## Calculated band gap, mean nearest-neighbour distance and maximum atomic spin moment of films with (11-20) faces that contain oxygen

Listed are 7 films with (11-20) faces that contain oxygen together with their band gap, mean nearest-neighbour distance and maximum atomic spin moment. The values were calculated in the unnamed plane-wave code with PBE.

\begin{tabular}{lrrrrr}
\hline
crystal & crystal structure & film & band gap (eV) & mean nearest-neighbour distance (Å) & max. spin moment of an atom (μB) \\
\hline
EuGdO2(11-20) & R3m & 3.8 Å & 0.00 & 2.241 & 6.7 \\
La2AlFeO6(11-20) & R-3 & 5.5 Å & 0.44 & 1.966 & 3.5 \\
FeCuSeO(11-20) & P3m1 & 3.5 Å & 0.00 & 2.005 & 2.9 \\
LaErO3(11-20) & P3m1 & 3.8 Å & 0.89 & 2.171 & 2.8 \\
NaFeO2(11-20) & R-3m & 6.1 Å & 0.00 & 1.916 & 2.3 \\
La2ScFeO6(11-20) & P-6m2 & 3.8 Å & 0.42 & 1.987 & 2.3 \\
TiAlO3(11-20) & R-3 & 7.4 Å & 0.00 & 1.859 & 0.8 \\
\hline
\end{tabular}

With 6.7 μB, EuGdO2(11-20) shows the largest maximum atomic spin moment of the set, while TiAlO3(11-20), with 0.8 μB, shows the smallest. For most pairs of crystals in the table, the one with the larger maximum atomic spin moment also has the larger mean nearest-neighbour distance. One departure from this pattern concerns La2AlFeO6(11-20) and LaErO3(11-20). The maximum atomic spin moment of La2AlFeO6(11-20) is larger (3.5 μB against 2.8 μB), while its mean nearest-neighbour distance is smaller (1.966 Å against 2.171 Å).